We use UPET with PET-MAD-S 1.6 to calculate the elastic constant C12, shear modulus and density of 7 crystals that contain antimony. The table shows the results.

```json
[
  {"crystal": "Al5Sb3As2", "structure": "R3m", "C12 (GPa)": 35.4, "shear modulus (GPa)": 31.18, "density (g/cm³)": 4.0},
  {"crystal": "Al2InSbP2", "structure": "P3m1", "C12 (GPa)": 42.1, "shear modulus (GPa)": 30.19, "density (g/cm³)": 3.9},
  {"crystal": "Ga4In2Sb4AsP", "structure": "P3m1", "C12 (GPa)": 33.2, "shear modulus (GPa)": 29.81, "density (g/cm³)": 5.4},
  {"crystal": "Al5InSb4As2", "structure": "P3m1", "C12 (GPa)": 35.2, "shear modulus (GPa)": 28.18, "density (g/cm³)": 4.3},
  {"crystal": "GaIn5SbAs5", "structure": "P3m1", "C12 (GPa)": 39.0, "shear modulus (GPa)": 26.04, "density (g/cm³)": 5.5},
  {"crystal": "InSb", "structure": "wurtzite", "C12 (GPa)": 32.3, "shear modulus (GPa)": 20.38, "density (g/cm³)": 5.6},
  {"crystal": "Ag4SbAs", "structure": "P4mm", "C12 (GPa)": 62.1, "shear modulus (GPa)": 7.43, "density (g/cm³)": 8.8}
]
```

At 31.18 GPa, the shear modulus of Al5Sb3As2 is the highest shear modulus in the table. The lowest shear modulus belongs to Ag4SbAs, with 7.43 GPa. The shear modulus and the density mostly move in opposite directions: a higher shear modulus usually comes with a lower density. Al5Sb3As2 does not follow this trend. Its shear modulus is higher than that of Al2InSbP2 (31.18 GPa against 30.19 GPa), but its density is higher (4.0 g/cm³ against 3.9 g/cm³).